This table covers 16 crystals of space group I4mm. It gives their bulk modulus, Poisson's ratio, Young's modulus and formation energy, calculated with MACE-MPA-0+D3(BJ). The program was MACE 0.3.16.

```
crystal       bulk modulus (GPa)  Poisson's ratio  Young's modulus (GPa)  formation energy (eV/atom)
LaY3I4O4                   30.98            0.201                  55.49                     -3.0424
MgSnS2                     59.44            0.340                  57.09                     -0.9043
Y2Bi3SbBr2O8               84.63            0.297                 103.29                     -2.2715
Ac4BrCl3O4                 80.53            0.326                  83.94                     -3.3405
La3YI4O4                   35.61            0.202                  63.71                     -3.0942
Sr3HfSnO7                 137.54            0.262                 196.78                     -3.0478
ZnSn7O8                    55.94            0.345                  52.05                     -1.4649
BaLaGaO4                  131.84            0.306                 153.68                     -2.8862
SrLi2TaNbO7               118.43            0.245                 181.02                     -2.9140
ScBiTeO2                   92.08            0.323                  97.90                     -1.9911
Na2InAgO2                  41.30            0.405                  23.57                     -0.9413
Ti2SnPbO6                  49.39            0.228                  80.60                     -2.5129
Y2BiSb3Br2O8               90.45            0.277                 121.11                     -2.2584
Sr3HfGeO7                 140.65            0.251                 210.04                     -3.0548
Sc3AlGaN5                 211.48            0.233                 338.25                     -1.4701
YSc7In4N12                187.59            0.222                 313.28                     -1.3043
```

In most cases a higher bulk modulus goes with a higher Young's modulus. This is a tendency, not a law. An exception: ZnSn7O8 has a higher bulk modulus than La3YI4O4 (55.94 GPa against 35.61 GPa). Its Young's modulus is lower all the same (52.05 GPa against 63.71 GPa).